# The surface energy, mean nearest-neighbour distance and density of states near the Fermi level of films with (10-10) faces

For 8 films with (10-10) faces, the following table gives the surface energy, mean nearest-neighbour distance and density of states near the Fermi level as calculated with r2SCAN in VASP 6.6.1.

```
crystal	crystal structure	film	surface energy (J/m²)	mean nearest-neighbour distance (Å)	DOS within 0.2 eV of the Fermi level (states/eV per atom)
NbW2(10-10)	CdI2 type	11.7 Å	3.51	2.655	0.59
Ir(10-10)	hcp	7.1 Å	2.40	2.634	1.27
LaInPt(10-10)	P-62m	6.6 Å	1.15	2.875	0.78
TiMoC2(10-10)	R-3m	3.5 Å	2.79	2.033	0.55
NbN(10-10)	NiAs type	5.0 Å	2.16	2.127	0.54
Hf(10-10)	hcp	21.9 Å	2.09	3.108	0.94
ZrTi2N3(10-10)	P-3m1	10.6 Å	2.65	2.055	0.45
TiGaNi(10-10)	P-62m	11.6 Å	2.37	2.459	0.74
```

A higher density of states near the Fermi level mostly goes with a larger mean nearest-neighbour distance here, although the trend is not strict. Ir(10-10) goes against this: its density of states near the Fermi level is higher than that of LaInPt(10-10) (1.27 states/eV per atom against 0.78 states/eV per atom), yet its mean nearest-neighbour distance is smaller (2.634 Å against 2.875 Å). The density of states near the Fermi level ranges from 0.45 states/eV per atom for ZrTi2N3(10-10) up to 1.27 states/eV per atom for Ir(10-10).